For 9 crystals that contain selenium, the table gives the band gap, formation energy and volume per atom as calculated with WC in GPAW 26.7.0. Only the mean atomic mass comes from the formula. It is not an outcome of the calculations.

| crystal | mean atomic mass (u) | band gap (eV) | formation energy (eV/atom) | volume per atom (Å³) |
|---|---|---|---|---|
| OsTeSe (Pmn2_1) | 132.27 | 0.5 | -0.15 | 20.5 |
| Sn3Te2Se (I4/mmm) | 115.05 | 0.0 | -0.32 | 29.4 |
| CdSnSe2 (P-4m2) | 97.27 | 0.2 | -0.29 | 32.3 |
| CsAlSe2 (Fd-3m) | 79.46 | 0.5 | -0.83 | 38.3 |
| Zn3HgSe2S2 (P3m1) | 77.35 | 0.7 | -0.58 | 22.3 |
| Cd6SeS5 (P3m1) | 76.14 | 0.7 | -0.62 | 25.2 |
| GaCu2BSe4 (I-4) | 65.44 | 0.9 | -0.29 | 19.1 |
| Sr3SeO2 (P-3m1) | 62.30 | 1.5 | -2.43 | 20.6 |
| Zn2SeS (Pmc2_1) | 60.45 | 1.6 | -0.74 | 20.7 |

In most cases, where the band gap is larger, the mean atomic mass is lower. The tendency does not hold for OsTeSe and CdSnSe2. Although OsTeSe has a larger band gap (0.5 eV, compared with 0.2 eV), its mean atomic mass is higher: 132.27 u against 97.27 u. With 1.6 eV, Zn2SeS has the largest band gap of all, while the band gap of Sn3Te2Se, 0.0 eV, is the smallest in the table.